For 12 films that contain silicon, the surface energy and mean nearest-neighbour distance given below were calculated with PBEsol in Quantum ESPRESSO 7.5.

\begin{tabular}{lrrrr}
\hline
crystal & crystal structure & film & surface energy (J/m²) & mean nearest-neighbour distance (Å) \\
\hline
CaMgSi(001) & Pnma & 12.4 Å & 0.953 & 2.773 \\
NiSi2(111) & fluorite & 9.3 Å & 1.205 & 2.305 \\
CoNiSiGe(110) & Pmm2 & 6.7 Å & 1.301 & 2.320 \\
ZrSiTe(100) & P4/nmm & 14.9 Å & 1.554 & 2.724 \\
NbSiC2(11-20) & P6\_3mc & 8.0 Å & 1.921 & 1.902 \\
MgSiN2(11-20) & R-3m & 5.7 Å & 1.990 & 1.840 \\
NiRuSi2(001) & P2\_1 & 9.1 Å & 2.142 & 2.352 \\
ZnSiN2(010) & Pna2\_1 & 9.4 Å & 2.181 & 1.776 \\
TiSi(010) & Pnma & 3.6 Å & 2.216 & 2.470 \\
VCoNiSi3(11-20) & R3m & 3.8 Å & 2.222 & 2.243 \\
VWMoSi6(100) & Fmm2 & 4.5 Å & 2.347 & 2.481 \\
NbV2Si6(001) & C222 & 6.4 Å & 2.462 & 2.502 \\
\hline
\end{tabular}

Among these crystals, the mean nearest-neighbour distance is largest for CaMgSi(001) (2.773 Å) and smallest for ZnSiN2(010) (1.776 Å). The mean nearest-neighbour distance and the surface energy show no clear relation in this table. With a mean nearest-neighbour distance of 2.320 Å, CoNiSiGe(110) nearly matches NiRuSi2(001) at 2.352 Å, yet the surface energy differs markedly, 1.301 J/m² against 2.142 J/m².